Data memo: effective electron mass and band gap of crystals that contain barium

Calculations with PBEsol in FLEUR gave the effective electron mass and band gap shown below for 7 crystals that contain barium. The crystal structures were relaxed beforehand with a different method, PBE. The mean atomic mass is not a calculated result. It follows from the chemical formula.

| crystal | structure | mean atomic mass (u) | electron mass (mₑ) | band gap (eV) |
|---|---|---|---|---|
| Ba2ClOF | Cmme | 69.02 | 0.5 | 3.0 |
| Ba2ZrPbO6 | Fm-3m | 66.91 | 0.4 | 1.9 |
| Ba2TiPbO6 | Fm-3m | 62.57 | 0.4 | 1.3 |
| Ba3Ti2SnO9 | P4/mmm | 51.36 | 0.6 | 1.8 |
| Ba2ZrTiO6 | Fm-3m | 50.97 | 0.6 | 2.3 |
| BaSrF4 | P4/mmm | 50.16 | 0.5 | 6.3 |
| BaTiO3 | cubic perovskite | 46.64 | 0.6 | 1.7 |

Of all entries, BaSrF4 has the largest band gap (6.3 eV). The smallest belongs to Ba2TiPbO6 (1.3 eV). Sorting by band gap gives no clear ordering of the mean atomic mass. Averaged over the 4 crystals that contain titanium, the band gap is 1.8 eV. Over the remaining crystals it is 3.7 eV.